## Substitution energy, change in volume per atom and distance to the site's neighbours of point defects in crystals that contain antimony

Here we give the substitution energy, change in volume per atom and distance to the site's neighbours of 13 point defects in crystals that contain antimony. The values come from MACE-MPA-0+D3(BJ) calculations in MACE.

| crystal | crystal structure | defect | substitution energy (eV) | change in volume (%) | mean distance to neighbours (Å) |
|---|---|---|---|---|---|
| Sb2As2Te3Se3 | R3m | I-doped, cell of 30 atoms | 0.050 | 1.96 | 3.127 |
| NaCdSb | Pnma | In-doped, cell of 24 atoms | 0.249 | 1.00 | 2.922 |
| ScSbTeSe2 | R3m | Br-doped, cell of 35 atoms | 0.088 | 0.41 | 3.050 |
| InSb | zinc blende | Sn-doped, cell of 32 atoms | 0.484 | 0.36 | 2.844 |
| Ga4Sb2AsP | Pm | Si-doped, cell of 32 atoms | 0.992 | 0.21 | 2.387 |
| GaAlSb2 | P-4m2 | Zn-doped, cell of 32 atoms | 0.312 | -0.01 | 2.630 |
| AlGa3In2SbAs5 | Cm | Cd-doped, cell of 36 atoms | 0.242 | -0.31 | 2.667 |
| Sb2TeSe2 | R3m | Ge-doped, cell of 35 atoms | 0.102 | -0.58 | 2.903 |
| BiSbTe2Se | R3m | As-doped, cell of 35 atoms | 1.015 | -0.70 | 2.983 |
| Sc2BiSbTe2Se4 | P1 | S-doped, cell of 30 atoms | -0.351 | -0.93 | 2.676 |
| Al3SbAs2 | P3m1 | Ge-doped, cell of 24 atoms | 0.524 | -1.21 | 2.454 |
| AlGaBiSb | R3m | Si-doped, cell of 28 atoms | 0.701 | -2.05 | 2.422 |
| In3SbP2 | P3m1 | O-doped, cell of 24 atoms | -1.276 | -2.65 | 2.350 |

The distance to the site's neighbours is largest for I-doped Sb2As2Te3Se3 (3.127 Å) and smallest for O-doped In3SbP2 (2.350 Å). Crystals with a larger distance to the site's neighbours mostly have a larger change in volume per atom as well. There are exceptions. Among the departures from this tendency is S-doped Sc2BiSbTe2Se4. Its distance to the site's neighbours of 2.676 Å exceeds the 2.387 Å of Si-doped Ga4Sb2AsP, whereas its change in volume per atom (-0.93 %) is smaller than the 0.21 % found for Si-doped Ga4Sb2AsP. The distance to the site's neighbours averages 2.948 Å over the 5 crystals that contain selenium. Over the other crystals it averages 2.585 Å. All defects here carry no charge. The energies assume that atoms are exchanged with the pure elements.